The table below lists the density and lattice parameter b of 10 crystals of space group F222 that contain silicon, all calculated with PBEsol in VASP.

\begin{tabular}{lrr}
\hline
crystal & density (g/cm³) & b (Å) \\
\hline
WSiGe & 11.12 & 8.08 \\
Hf3Co4Ni2Si6 & 8.97 & 9.59 \\
Cd2CuAuSi2 & 8.74 & 8.19 \\
HfTaSi4 & 8.73 & 8.39 \\
TiTaSi2Ge2 & 8.02 & 8.43 \\
HfTiSi2Ge2 & 7.58 & 8.51 \\
Zr3Hf3Si2O16 & 7.49 & 9.98 \\
TiWSi4 & 7.03 & 8.20 \\
ZrTiSi2Ge2 & 5.94 & 8.58 \\
TiNiSi4 & 4.66 & 7.87 \\
\hline
\end{tabular}

No clear pattern connects density with lattice parameter b across the table. On average, the density is 6.65 g/cm³ for the 5 crystals that contain titanium, and 9.01 g/cm³ for the others. At the top end of the density range sits WSiGe with 11.12 g/cm³, and at the bottom end sits TiNiSi4 with 4.66 g/cm³.